# Table of density, minimum direct gap, volume per atom and shear modulus for crystals of three elements

Below are the density, minimum direct gap, volume per atom and shear modulus of 8 crystals of three elements. All values come from calculations with r2SCAN in VASP.

```
crystal   structure  density (g/cm³)  minimum direct gap (eV)  volume per atom (Å³)  shear modulus (GPa)
Ga4SbP3        Amm2             4.61                     0.44                 22.25                49.13
Pb4SeS3        Pmmm             7.62                     0.64                 27.36                31.27
AlIn2Sb3     C222_1             5.19                     0.66                 33.16                25.57
TiPN3          Amm2             3.16                     0.90                 12.72                63.25
MgCdO2       P4/mmm             6.02                     2.72                 11.63                75.67
MgZrN2         P3m1             4.69                     3.40                 12.69                74.95
Mg3CdO4       Pm-3m             4.89                     3.88                 10.59                96.44
Rb2ZrCl6      Fm-3m             2.98                     4.02                 29.41                 7.87
```

As a tendency, a higher shear modulus goes with a smaller volume per atom. A few crystals may depart from it. An exception can be seen in AlIn2Sb3 and Rb2ZrCl6. With a shear modulus of 25.57 GPa against 7.87 GPa, AlIn2Sb3 has the higher shear modulus, and still its volume per atom is larger: 33.16 Å³ against 29.41 Å³ for Rb2ZrCl6.

With 96.44 GPa, the shear modulus of Mg3CdO4 is the highest in the table. The shear modulus of Rb2ZrCl6, 7.87 GPa, is the lowest. Among the crystals, 3 contain magnesium. Their mean shear modulus is 82.35 GPa, while the other crystals have a mean of 35.42 GPa.